This table covers mean nearest-neighbour distance, density and formation energy for 19 crystals that contain lithium. The numbers come from calculations. They were run in SevenNet with SevenNet-l3i5.

\begin{tabular}{lrrrr}
\hline
crystal & structure & mean nearest-neighbour distance (Å) & density (g/cm³) & formation energy (eV/atom) \\
\hline
NaLiTe2 & P6\_3/mmc & 3.01 & 4.14 & -0.678 \\
LiAg3 & I4/mmm & 2.90 & 7.95 & -0.150 \\
LiMg2Au & Heusler & 2.85 & 5.87 & -0.470 \\
Li3Al & I4/mmm & 2.84 & 1.18 & -0.090 \\
Li2In2Sn2Sb3As & Fmm2 & 2.79 & 4.96 & -0.136 \\
LiZrNbAu & Pmm2 & 2.74 & 8.79 & -0.003 \\
LiCuBr2 & P4/mmm & 2.70 & 4.80 & -0.872 \\
LiAl2Ag2 & P4/nmm & 2.69 & 4.75 & -0.063 \\
LiFeAs & P4/nmm & 2.54 & 5.05 & -0.475 \\
Li2ClF & P4/mmm & 2.30 & 2.18 & -2.252 \\
Li2YInO4 & I-4m2 & 2.22 & 4.80 & -2.293 \\
Ba2LiAgF6 & Fm-3m & 2.21 & 5.32 & -2.997 \\
LiHf2BiO6 & P4/mmm & 2.20 & 8.12 & -2.550 \\
LiSiBSe4 & I-4 & 2.20 & 3.79 & -0.517 \\
LiYZrHfO6 & I-4 & 2.16 & 5.82 & -3.112 \\
LiBiO3 & R32 & 2.05 & 7.07 & -1.202 \\
NaLi2F3 & I4/mmm & 2.03 & 2.52 & -2.848 \\
LiScRu2O6 & I-42m & 2.03 & 5.24 & -1.531 \\
LiGaO2 & P4\_12\_12 & 1.88 & 3.86 & -2.019 \\
\hline
\end{tabular}

There is a trend here. Where the formation energy is higher, the mean nearest-neighbour distance is mostly larger as well. Not every pair fits. LiAl2Ag2 has the higher formation energy, -0.063 eV/atom compared with -0.678 eV/atom for NaLiTe2. Its mean nearest-neighbour distance, 2.69 Å, is smaller than the 3.01 Å of NaLiTe2. Among these crystals, LiZrNbAu has the highest formation energy. LiYZrHfO6 has the lowest one. Averages help here. The 3 crystals that contain fluorine reach a mean formation energy of -2.699 eV/atom. The rest give a mean of -1.010 eV/atom.

A calculated result says nothing about synthesis. Some of these crystals have only been predicted.